For each of the 8 crystals with the antifluorite structure below, the lattice parameter a, minimum direct gap and Debye temperature were calculated with r2SCAN+D3(BJ), using GPAW 26.7.0.

| crystal | a (Å) | minimum direct gap (eV) | elastic Debye temperature (K) |
|---|---|---|---|
| Li2S | 5.658 | 5.03 | 614.8 |
| Li2Se | 5.947 | 4.17 | 399.4 |
| Li2Te | 6.463 | 3.91 | 282.6 |
| Mg2Sn | 6.715 | 2.13 | 352.2 |
| Mg2Pb | 6.779 | 0.86 | 273.6 |
| Rb2S | 7.711 | 2.80 | 159.7 |
| Rb2Se | 7.985 | 2.57 | 135.4 |
| Rb2Te | 8.482 | 2.55 | 116.1 |

On the whole, the Debye temperature tends to be lower where the lattice parameter a is larger. The tendency does not hold for Mg2Sn and Li2Te. Although Mg2Sn has a larger lattice parameter a (6.715 Å, against 6.463 Å for Li2Te), its Debye temperature of 352.2 K is higher than the 282.6 K of Li2Te. The Debye temperature ranges from 116.1 K for Rb2Te to 614.8 K for Li2S. Along the series Li2S 614.8 K, Li2Se 399.4 K, Li2Te 282.6 K, in which one element is replaced by the next down its group, the Debye temperature falls at each step.